The table below gives the change in volume per atom and distance to the site's neighbours of 9 point defects in crystals that contain aluminium. All values were obtained from GFN1-xTB calculations carried out in tblite.

```
crystal     crystal structure                                                            defect  change in volume (%)  mean distance to neighbours (Å)
AlP                      Imm2  S-doped, −1% biaxial strain in the (110) plane, cell of 32 atoms                  1.33                            2.419
Al4SbAs2P               P-42m                                        Se-doped, cell of 64 atoms                  0.96                            2.484
Al2Ga5As7                 R3m                                        Ge-doped, cell of 42 atoms                  1.17                            2.539
Al5GaAs3P3                 Cm                                        Se-doped, cell of 24 atoms                  3.25                            2.550
Ga3AlAs4                   Pm                                                          8.33% Zn                  0.07                            2.552
Al2AsP                   P3m1                                        Ge-doped, cell of 36 atoms                  0.89                            2.600
AlGa2In2P5                R3m                                                            20% Si                  1.22                            2.610
AlGaAsP                  P3m1                                        In-doped, cell of 32 atoms                  0.53                            2.618
AlGaIn2P4                 R3m                                                          6.25% Te                  2.48                            2.796
```

The data show no consistent trend linking the change in volume per atom to the distance to the site's neighbours. With distances to the site's neighbours of 2.539 Å and 2.550 Å, Ge-doped Al2Ga5As7 and Se-doped Al5GaAs3P3 are nearly matched, but the change in volume per atom of Ge-doped Al2Ga5As7 is 1.17 % and that of Se-doped Al5GaAs3P3 is 3.25 %.